**Volume per atom, elastic constant C12 and formation energy calculated for crystals that contain cobalt**

Here the volume per atom, elastic constant C12 and formation energy of 14 crystals that contain cobalt are shown. Each value was calculated in UPET 0.3.1, with PET-OMat-S as the method.

| crystal | volume per atom (Å³) | C12 (GPa) | formation energy (eV/atom) |
|---|---|---|---|
| Co5Ni3SiGe3 (P3m1) | 11.522 | 224 | −0.2217 |
| FeCoNi6 (R-3m) | 11.017 | 149 | 0.0712 |
| CoNi4Cu2Pt (P3m1) | 11.882 | 147 | 0.0590 |
| Fe9Co5Ni2 (P4/mmm) | 11.513 | 146 | −0.0221 |
| TaAlCoIr (P4mm) | 13.956 | 132 | −0.5938 |
| Co2NiCu3 (P-3m1) | 11.335 | 126 | 0.2076 |
| CoCu2Sn (P4mm) | 14.047 | 118 | 0.1407 |
| GaTlFe2Co4 (R-3m) | 12.771 | 111 | 0.0763 |
| Al5Co3Rh2 (P-6m2) | 14.067 | 89 | 0.0120 |
| CoPdSi4 (P4/mmm) | 14.345 | 81 | −0.3513 |
| Al3CoAg (P3m1) | 15.601 | 76 | −0.2772 |
| Mn4GaCo2Si (P-4m2) | 11.507 | 72 | −0.2805 |
| MnCoTe2 (P-3m1) | 19.950 | 20 | −0.0988 |
| CaLi9Co2 (P6/mmm) | 17.679 | 16 | 0.2204 |

In general, the elastic constant C12 tends to be lower where the volume per atom is larger. This is a tendency, not a strict rule. The trend does not hold everywhere. Compared with Mn4GaCo2Si, TaAlCoIr has a larger volume per atom (13.956 Å³ against 11.507 Å³), but its elastic constant C12 is higher (132 GPa against 72 GPa). Another exception is seen when Co5Ni3SiGe3 is compared with Co2NiCu3. Although the volume per atom of Co5Ni3SiGe3 is larger (11.522 Å³ versus 11.335 Å³), the elastic constant C12 of Co5Ni3SiGe3 is higher, with 224 GPa against 126 GPa. A mean elastic constant C12 of 158 GPa is found for the 5 crystals that contain nickel, and one of 79 GPa for all the others.